Summary of volume per atom and density for crystals that contain silicon

The following table gives volume per atom and density for 8 crystals that contain silicon. These are calculated values, obtained with LAMMPS at the rigid-ion Morse level.

```
crystal,structure,volume per atom (Å³),density (g/cm³)
ZrSi2SnO8,P3m1,23.08,2.36
SiO2,Fddd,13.79,2.41
Si2SnO6,C2/c,12.22,4.09
SrLi2SiO4,P3_121,11.66,3.45
Zn2SiO4,I-42d,11.33,4.67
Al2SiSnO7,Cm,11.11,4.25
Si2GeSnO8,Cmm2,9.47,5.49
Si3GeO8,Imm2,8.62,4.57
```

Broadly, density and volume per atom move in opposite directions: where the density is higher, the volume per atom is usually smaller. Si2SnO6 and SrLi2SiO4 are an exception: the density of Si2SnO6 is higher (4.09 g/cm³ against 3.45 g/cm³), but its volume per atom of 12.22 Å³ is larger than that of SrLi2SiO4 (11.66 Å³).

Si2SnO6 takes up more volume per atom than SrLi2SiO4 yet has the higher density. This is due to its heavier atoms, averaging 30 u as opposed to 24 u. Of the crystals listed, ZrSi2SnO8 has the largest volume per atom (23.08 Å³) and Si3GeO8 the smallest (8.62 Å³). Whether each of these crystals can actually be prepared is not shown by such calculations, and some of them are purely hypothetical.